Crystals that contain aluminium: calculated density and Fermi velocity

For 16 crystals that contain aluminium, we calculated the density and Fermi velocity with rev-vdW-DF2, using CP2K 2026.2, and collect the results in the following table.

| crystal | density (g/cm³) | mean Fermi velocity (×10⁵ m/s) |
|---|---|---|
| TiAlN2 (R3m) | 3.75 | 2.38 |
| ScAlPd2 (Heusler) | 7.36 | 6.32 |
| AlRh (CsCl type) | 8.02 | 5.46 |
| Al2CuRu (P4/mmm) | 6.76 | 6.64 |
| ScAl (CsCl type) | 3.13 | 4.45 |
| Sc2AlAg (F-43m) | 4.78 | 1.50 |
| AlCoAg (I4mm) | 7.72 | 4.55 |
| TaAl2 (I4/mmm) | 7.78 | 5.18 |
| TaAl3 (I4/mmm) | 6.84 | 3.45 |
| AlNi (CsCl type) | 5.94 | 7.41 |
| AlBTeC (P3m1) | 4.75 | 9.74 |
| Zn2AlAg (F-43m) | 6.77 | 12.57 |
| AlAuN2 (R3m) | 8.36 | 2.78 |
| NbAl (I4_1/amd) | 5.87 | 4.29 |
| AlCoAg2 (P4/mmm) | 8.41 | 3.09 |
| Li2AlPd (F-43m) | 4.34 | 8.47 |

In this table, the density and the Fermi velocity show no clear relation to each other. The density ranges from 3.13 g/cm³ for ScAl to 8.41 g/cm³ for AlCoAg2.